The following table holds results for 7 crystals of space group Immm that contain nitrogen, namely their lattice parameter b, lattice parameter a and minimum optical phonon frequency. These were computed with SevenNet-l3i5 in SevenNet.

```
crystal,b (Å),a (Å),min. optical phonon at Γ (cm⁻¹)
Hf3CN2,4.569,3.23,110.8
Ti2NbCN2,4.347,3.06,110.7
ZrTi4N5,4.346,3.06,145.7
Sc3Zr2N3O4,4.265,3.87,-313.6
Ti2CrN3,4.257,2.98,67.2
Sc3Hf2N3O4,4.215,3.85,-314.6
Sc3Ti2N3O4,3.947,3.63,-303.0
```

Looking at the minimum optical phonon frequency column, ZrTi4N5 comes out on top with 145.7 cm⁻¹ and Sc3Hf2N3O4 at the bottom with -314.6 cm⁻¹. In this table, a higher minimum optical phonon frequency mostly goes along with a larger lattice parameter b. This does not hold for ZrTi4N5 and Hf3CN2. Although ZrTi4N5 has the higher minimum optical phonon frequency of the two (145.7 cm⁻¹ against 110.8 cm⁻¹), its lattice parameter b is smaller, at 4.346 Å against 4.569 Å. When reading the table of phonon frequencies, treat a negative value as an imaginary frequency. Its presence shows that this form of the structure is not stable.